**Minimum direct gap, effective electron mass and formation energy of crystals that contain indium**

The minimum direct gap, effective electron mass and formation energy given here for 9 crystals that contain indium are results of r2SCAN calculations run in VASP 6.6.1. The mean atomic mass is given by the composition and needs no calculation.

| crystal | mean atomic mass (u) | minimum direct gap (eV) | electron mass (mₑ) | formation energy (eV/atom) |
|---|---|---|---|---|
| AlIn6As6P (Cm) | 85.46 | 0.46 | 0.037 | -0.42 |
| AgInTe2 (I-42d) | 119.47 | 0.53 | 0.060 | -0.38 |
| In5BN6 (R3) | 55.75 | 0.47 | 0.064 | -0.11 |
| Al2InSb2As (Cm) | 81.20 | 0.97 | 0.094 | -0.33 |
| In4Te5O (Cm) | 111.33 | 1.04 | 0.187 | -0.56 |
| YSc3In4N8 (P3m1) | 49.69 | 1.33 | 0.219 | -1.00 |
| RbKInAgCl6 (F-43m) | 56.00 | 1.52 | 0.297 | -1.60 |
| CsRbIn2Cl6 (F-43m) | 66.07 | 2.30 | 0.330 | -1.68 |
| In2Sn3O6 (I4/mmm) | 61.98 | 0.40 | 0.361 | -1.14 |

Of all entries, In5BN6 has the highest formation energy (-0.11 eV/atom) and CsRbIn2Cl6 the lowest formation energy (-1.68 eV/atom). The formation energy tends to fall as the effective electron mass rises across the table. Compared with AlIn6As6P, In5BN6 goes against the tendency. Its effective electron mass is larger (0.064 mₑ against 0.037 mₑ), but its formation energy is higher (-0.11 eV/atom against -0.42 eV/atom).